This memo covers 11 crystals that contain nickel. Their formation energy and density of states near the Fermi level were calculated with Quantum ESPRESSO using PBEsol, and the results are tabulated below. Mean atomic mass is included for reference. It is set by the formula and is not a calculated quantity.

```
crystal	structure	mean atomic mass (u)	formation energy (eV/atom)	DOS within 0.2 eV of the Fermi level (states/eV per atom)
NiSiC	half-Heusler	33	0.806	0.29
Ni5Pd3	P2/m	77	0.048	1.58
Ni3C	R-3c	47	0.021	0.65
MnNi5CuPt	Pmmm	76	-0.034	1.32
Fe2NiPt	P2/m	91	-0.063	0.83
NiAsS	Immm	55	-0.111	0.35
NiAs2	fluorite	70	-0.148	0.30
Ni3Sn2S2	R-3m	68	-0.454	0.51
Ni3Si	Cu3Au type	51	-0.516	0.55
LaGaInNi	Cmmm	96	-0.523	0.74
CoNiSi4	R-3m	38	-0.540	0.18
```

The data suggest that the density of states near the Fermi level is generally higher for crystals with a higher mean atomic mass. Compare NiAs2 with Ni3C: mean atomic mass 70 u against 47 u, density of states near the Fermi level 0.30 states/eV per atom against 0.65 states/eV per atom. Here the higher mean atomic mass comes with a lower density of states near the Fermi level, contrary to the tendency. The density of states near the Fermi level ranges from 0.18 states/eV per atom for CoNiSi4 to 1.58 states/eV per atom for Ni5Pd3. Averaged over the 3 crystals that contain silicon, the density of states near the Fermi level is 0.34 states/eV per atom. For the others the mean is 0.79 states/eV per atom.